**Results for crystals that contain oxygen: band gap, formation energy and mean nearest-neighbour distance**

This section turns to 12 crystals that contain oxygen, whose band gap, formation energy and mean nearest-neighbour distance were computed with PBEsol as implemented in VASP 6.6.1 and are listed in the table that follows.

```
crystal             structure  band gap (eV)  formation energy (eV/atom)  mean nearest-neighbour distance (Å)
LaNdCrO4                 I4mm           0.17                      -2.882                                2.182
SrCaHfNbO6              F-43m           0.00                      -3.135                                2.172
AlInO2                   R-3m           0.00                      -2.071                                2.145
TaGaO2                   R-3m           0.00                      -1.762                                2.141
TiO                   WC type           0.00                      -2.648                                2.134
HfTiTaO6                 Imm2           0.00                      -3.048                                2.106
ZrNiO3                    R3c           1.15                      -2.341                                2.030
NdAlO3       cubic perovskite           0.00                      -3.337                                2.014
LiAg7O4                  R-3m           0.48                      -0.293                                1.979
ScGa3O6                 P-3m1           2.38                      -2.339                                1.959
LiAu3O2                  R-3m           0.93                      -0.454                                1.927
RbSn2As3O12               R-3           2.56                      -1.519                                1.810
```

The largest mean nearest-neighbour distance in the table is found for LaNdCrO4, namely 2.182 Å, and the smallest for RbSn2As3O12, namely 1.810 Å. On the whole, crystals with a larger mean nearest-neighbour distance tend to have a smaller band gap, although the tendency is not without exceptions. The comparison between LaNdCrO4 and TiO does not fit this picture. The mean nearest-neighbour distance of LaNdCrO4 is 2.182 Å, larger than the 2.134 Å of TiO, but the band gap of LaNdCrO4 is larger, at 0.17 eV compared with 0.00 eV.